# Calculated maximum gap near the Fermi level, maximum atomic spin moment and change in volume per atom for a set of point defects in crystals that contain germanium

The following table summarizes calculated maximum gap near the Fermi level, maximum atomic spin moment and change in volume per atom for 8 point defects in crystals that contain germanium. The calculations employed r2SCAN+D3(BJ) as implemented in the unnamed code.

```
crystal    crystal structure                      defect  max. gap near the Fermi level (eV)  max. spin moment of an atom (μB)  change in volume (%)
MgGeO3                   R-3  Na-doped, cell of 40 atoms                               4.774                               0.1                   1.6
Ge3N4                  I-43d                     3.12% C                               1.763                               0.5                   0.5
Cd2SiGeO6                 R3  Bi-doped, cell of 40 atoms                               1.036                               0.1                   4.9
CaGe2O5                 Pbam  In-doped, cell of 32 atoms                               3.192                               0.2                   3.9
MgGeP2                 I-42d  Ag-doped, cell of 40 atoms                               1.203                               0.1                  -0.5
MgGeN2                Pna2_1   B-doped, cell of 32 atoms                               2.991                               0.3                  -3.1
GeS2                P4_2/nmc  In-doped, cell of 54 atoms                               1.460                               0.1                   1.2
Si2GeN4                 Imma   C-doped, cell of 28 atoms                               1.051                               0.3                   1.2
```

The present results reveal no clear association between maximum atomic spin moment and maximum gap near the Fermi level. Separating the 3 crystals that contain oxygen from the rest gives mean maximum gap near the Fermi level values of 3.001 eV and 1.694 eV, respectively.